For 16 crystals of two elements, the mean nearest-neighbour distance, density of states near the Fermi level and density were calculated with LDA using VASP, and the results are given below. The mean atomic mass listed in the table follows from the formula of each crystal rather than from the computed results.

```
crystal  structure  mean nearest-neighbour distance (Å)  DOS within 0.2 eV of the Fermi level (states/eV per atom)  mean atomic mass (u)  density (g/cm³)
ScBe5       P6/mmm                                 2.23                                                        0.3                 15.00            2.510
Cr3Ge2       P-6m2                                 2.30                                                        0.7                 60.25            7.570
TiCo        P4/nmm                                 2.36                                                        1.1                 53.40            7.002
V3Ge         Pm-3n                                 2.40                                                        1.5                 56.36            7.382
MoP         I4_1md                                 2.43                                                        0.6                 63.46            7.508
Pd3Si2       P-3m1                                 2.45                                                        0.5                 75.09            8.571
TiSi2         Cmcm                                 2.47                                                        0.3                 34.68            4.210
Al5Cu2         P-1                                 2.54                                                        0.3                 37.43            4.337
NiRu7       P4/mmm                                 2.56                                                        1.9                 95.77           12.097
CuRu7       P4/mmm                                 2.56                                                        1.7                 96.38           12.094
CoAg     NiAs type                                 2.64                                                        1.3                 83.40           10.464
BaSi2        P-3m1                                 2.69                                                        0.4                 64.50            4.430
TaGe3       I4/mmm                                 2.71                                                        0.7                 99.71            9.963
ZnCd         Fd-3m                                 2.82                                                        0.3                 88.89            8.520
MgAg          R-3m                                 2.84                                                        0.3                 66.09            6.315
SbI      NiAs type                                 3.28                                                        0.5                124.33            7.122
```

Although the density is almost equal for V3Ge and MoP, at 7.382 g/cm³ and 7.508 g/cm³, the density of states near the Fermi level differs markedly: 1.5 states/eV per atom for V3Ge against 0.6 states/eV per atom for MoP. In general, a higher density goes with a higher density of states near the Fermi level in this table, although the relation does not hold for every pair. An exception to this tendency is ZnCd: its density is higher than that of TiCo (8.520 g/cm³ against 7.002 g/cm³), yet its density of states near the Fermi level is lower (0.3 states/eV per atom against 1.1 states/eV per atom).

LDA usually gives volumes slightly smaller than measured, and so densities slightly too high.